## Computed band gap and ionisation energy for a set of films that contain sodium

I calculated the band gap and ionisation energy of 11 films that contain sodium with r2SCAN, using VASP, and the values are collected below.

| crystal | crystal structure | film | band gap (eV) | ionisation energy (eV) |
|---|---|---|---|---|
| CsNa2Bi(110) | Heusler | 11.5 Å | 0.4 | 2.365 |
| Na3Bi(110) | Fm-3m | 16.1 Å | 0.2 | 3.377 |
| NaSnP(11-20) | P6_3mc | 7.9 Å | 1.2 | 3.805 |
| NaTaN2(11-20) | R-3m | 6.2 Å | 1.9 | 4.029 |
| Na2S(111) | antifluorite | 11.3 Å | 3.0 | 4.184 |
| Na2HfZnO4(010) | C2/m | 7.8 Å | 2.1 | 4.234 |
| NaBeAs(11-20) | P6_3/mmc | 3.8 Å | 2.1 | 4.333 |
| NaBiS2(11-20) | R-3m | 16.3 Å | 1.9 | 4.985 |
| NaInSe2(11-20) | R-3m | 9.9 Å | 1.5 | 5.157 |
| NaHS(100) | P2_1/m | 11.3 Å | 3.7 | 5.169 |
| NaLiSiH6(110) | F-43m | 5.0 Å | 2.8 | 5.189 |

The ionisation energy and the band gap tend to go together: a higher ionisation energy mostly comes with a larger band gap. One exception is NaInSe2(11-20): its ionisation energy is higher than that of Na2S(111) (5.157 eV against 4.184 eV), yet its band gap is smaller (1.5 eV against 3.0 eV). NaInSe2(11-20) and NaHS(100) have nearly the same ionisation energy (5.157 eV and 5.169 eV) but clearly different band gaps (1.5 eV and 3.7 eV). The largest band gap I found is that of NaHS(100) (3.7 eV). The smallest band gap is that of Na3Bi(110) (0.2 eV).